For 10 crystals that contain silicon, the band gap, effective hole mass and refractive index given here were calculated with r2SCAN, using the unnamed plane-wave code. Structural relaxation had been done earlier, with PBEsol.

| crystal | structure | band gap (eV) | hole mass (mₑ) | long-wavelength refractive index |
|---|---|---|---|---|
| Hf3Si3N8 | P-6 | 2.79 | 3.5 | 2.26 |
| SiGe4SnN8 | R3m | 2.03 | 0.7 | 2.50 |
| Mg3SiGe2P3N3 | P31m | 1.79 | 0.4 | 2.63 |
| Si3N4 | P31c | 5.31 | 1.4 | 2.01 |
| Zr3Si3N8 | R3 | 2.90 | 1.5 | 2.55 |
| Si2SnC3 | Imm2 | 1.40 | 0.6 | 2.73 |
| Mg3Si2GeP3N3 | P31m | 1.97 | 0.4 | 2.58 |
| Hf3Si3N8 | R3 | 3.22 | 1.6 | 2.46 |
| ZrSi3Ge2N8 | Pm | 2.94 | 1.4 | 2.20 |
| ZrHf2Si3N8 | P1 | 3.10 | 1.6 | 2.49 |

Of all entries, Si3N4 has the lowest refractive index at 2.01, and Si2SnC3 the highest at 2.73. Taken as a whole, the table shows a tendency for the band gap to be smaller in crystals whose refractive index is higher. Not every pair follows the pattern. For Hf3Si3N8 (R3) and ZrSi3Ge2N8, the refractive indices are 2.46 and 2.20, so Hf3Si3N8 (R3) has the higher refractive index, yet the band gaps are 3.22 eV and 2.94 eV, and the band gap of Hf3Si3N8 (R3) is the larger one.